## Net spin moments per atom of crystals of space group R3m

For this part of the report, 10 crystals of space group R3m were calculated with PBE in the unnamed plane-wave code, and their net spin moments per atom are given in the table. No calculation was needed for the mean atomic mass, as it was obtained from the formula of each crystal.

\begin{tabular}{lrr}
\hline
crystal & mean atomic mass (u) & net moment per atom (μB) \\
\hline
Fe2Co2Ni & 57.65 & 1.80 \\
Nb2AlCo7Mo3 & 70.24 & 0.14 \\
TiNb2Co7Mo3 & 71.85 & 0.13 \\
CrAgS2 & 56.00 & 0.75 \\
CrAgTe2 & 103.77 & 0.75 \\
MgMnSe2 & 59.30 & 1.25 \\
LaErAsP & 103.02 & 0.71 \\
Mn2Hg2SeS3 & 85.78 & 1.25 \\
CrAgSe2 & 79.45 & 0.75 \\
Nb2Co7WMo3 & 82.31 & 0.19 \\
\hline
\end{tabular}

The net spin moment per atom and the mean atomic mass did not appear to be related in any clear way.